Table of work function, surface energy and mean nearest-neighbour distance for films that contain titanium

Listed here are 14 films that contain titanium with their work function, surface energy and mean nearest-neighbour distance. These are calculated values, obtained with PBEsol in VASP, not measurements.

```
crystal            crystal structure    film  work function (eV)  surface energy (J/m²)  mean nearest-neighbour distance (Å)
TiWO4(100)                    Pmn2_1   7.1 Å               3.712                   1.61                                 1.88
TiAl4Ni(010)                    Amm2   7.8 Å               4.272                   1.65                                 2.54
TiMnSi2(100)                  Pmn2_1   3.8 Å               4.532                   2.07                                 2.41
TiNb(110)                   I4_1/amd   6.8 Å               4.649                   2.07                                 2.70
Ti2Pt2SiGe(11-20)                R3m   4.2 Å               4.238                   2.09                                 2.43
TiNiGe(010)                     Pnma   3.7 Å               4.502                   2.11                                 2.36
Ti2VMoN2(100)                   Imm2   6.0 Å               3.697                   2.14                                 1.96
TiV2W(110)                   Heusler   4.3 Å               4.488                   2.59                                 2.47
Ti2TaW3(11-20)                  P3m1   4.5 Å               4.603                   2.78                                 2.56
TiNbC2(10-10)                   R-3m   3.6 Å               3.661                   3.13                                 2.05
TiB(001)                        Pnma   4.5 Å               3.900                   3.31                                 1.96
HfTiCN(11-20)                    R3m   4.7 Å               3.577                   3.55                                 2.10
TiW6(110)                       C2/m  13.0 Å               4.588                   3.78                                 2.64
TiTaC2(10-10)                   R-3m   4.5 Å               4.354                   4.43                                 2.03
```

Broadly, the work function follows the mean nearest-neighbour distance: a larger mean nearest-neighbour distance mostly goes with a larger work function. One exception is HfTiCN(11-20). Its mean nearest-neighbour distance is larger than that of TiB(001) (2.10 Å against 1.96 Å), yet its work function is smaller (3.577 eV against 3.900 eV).

Comparing TiAl4Ni(010) with TiMnSi2(100) gives one more exception: TiAl4Ni(010) has a larger mean nearest-neighbour distance, 2.54 Å against 2.41 Å, yet a smaller work function, 4.272 eV against 4.532 eV. For the 3 crystals that contain carbon, the mean work function comes to 3.864 eV. The remaining crystals give a mean of 4.289 eV. The largest work function in the table belongs to TiNb(110) (4.649 eV). The smallest work function belongs to HfTiCN(11-20) (3.577 eV).